We calculated the elastic constant C11, volume per atom, density and maximum zone-centre phonon frequency without LO shift of 12 crystals that contain potassium with SevenNet-l3i5 in SevenNet 0.13.0, and the table collects the results.

```json
[
  {"crystal": "KPbCl3 (cubic perovskite)", "C11 (GPa)": 49, "volume per atom (Å³)": 37.0, "density (g/cm³)": 3.17, "max. phonon at Γ, no LO shift (cm⁻¹)": 126.94},
  {"crystal": "KInSe2 (R-3m)", "C11 (GPa)": 57, "volume per atom (Å³)": 28.2, "density (g/cm³)": 4.60, "max. phonon at Γ, no LO shift (cm⁻¹)": 156.92},
  {"crystal": "Rb3K3Au2O2 (P-4m2)", "C11 (GPa)": 36, "volume per atom (Å³)": 32.8, "density (g/cm³)": 4.05, "max. phonon at Γ, no LO shift (cm⁻¹)": 254.77},
  {"crystal": "KCuCl2 (P4/mmm)", "C11 (GPa)": 43, "volume per atom (Å³)": 24.2, "density (g/cm³)": 2.98, "max. phonon at Γ, no LO shift (cm⁻¹)": 262.22},
  {"crystal": "KLaHf2Se6 (P4/mmm)", "C11 (GPa)": 117, "volume per atom (Å³)": 28.2, "density (g/cm³)": 5.94, "max. phonon at Γ, no LO shift (cm⁻¹)": 266.62},
  {"crystal": "RbKMg2F6 (Fm-3m)", "C11 (GPa)": 116, "volume per atom (Å³)": 13.7, "density (g/cm³)": 3.48, "max. phonon at Γ, no LO shift (cm⁻¹)": 451.62},
  {"crystal": "K2ReCl2F4 (P4/mmm)", "C11 (GPa)": 82, "volume per atom (Å³)": 21.5, "density (g/cm³)": 3.53, "max. phonon at Γ, no LO shift (cm⁻¹)": 549.07},
  {"crystal": "KRu2BiO6 (P4/mmm)", "C11 (GPa)": 237, "volume per atom (Å³)": 12.5, "density (g/cm³)": 7.26, "max. phonon at Γ, no LO shift (cm⁻¹)": 593.25},
  {"crystal": "K3SbO3 (I-43m)", "C11 (GPa)": 40, "volume per atom (Å³)": 22.5, "density (g/cm³)": 3.02, "max. phonon at Γ, no LO shift (cm⁻¹)": 615.12},
  {"crystal": "KLaZr2O6 (P4/mmm)", "C11 (GPa)": 286, "volume per atom (Å³)": 14.6, "density (g/cm³)": 5.20, "max. phonon at Γ, no LO shift (cm⁻¹)": 734.43},
  {"crystal": "K3As5O9 (P31m)", "C11 (GPa)": 25, "volume per atom (Å³)": 20.9, "density (g/cm³)": 2.97, "max. phonon at Γ, no LO shift (cm⁻¹)": 802.04},
  {"crystal": "KN3 (R-3m)", "C11 (GPa)": 31, "volume per atom (Å³)": 21.4, "density (g/cm³)": 1.57, "max. phonon at Γ, no LO shift (cm⁻¹)": 2179.84}
]
```

The highest elastic constant C11 belongs to KLaZr2O6, at 286 GPa. The lowest belongs to K3As5O9, at 25 GPa. Comparing any two crystals, the one with the higher density usually has the higher elastic constant C11 too. The tendency does not hold for Rb3K3Au2O2 and KPbCl3. Although Rb3K3Au2O2 has the higher density, 4.05 g/cm³ compared with 3.17 g/cm³, its elastic constant C11 of 36 GPa is lower than the 49 GPa of KPbCl3. Some of the crystals here exist only on paper. Calculations of this type do not decide whether they can be made.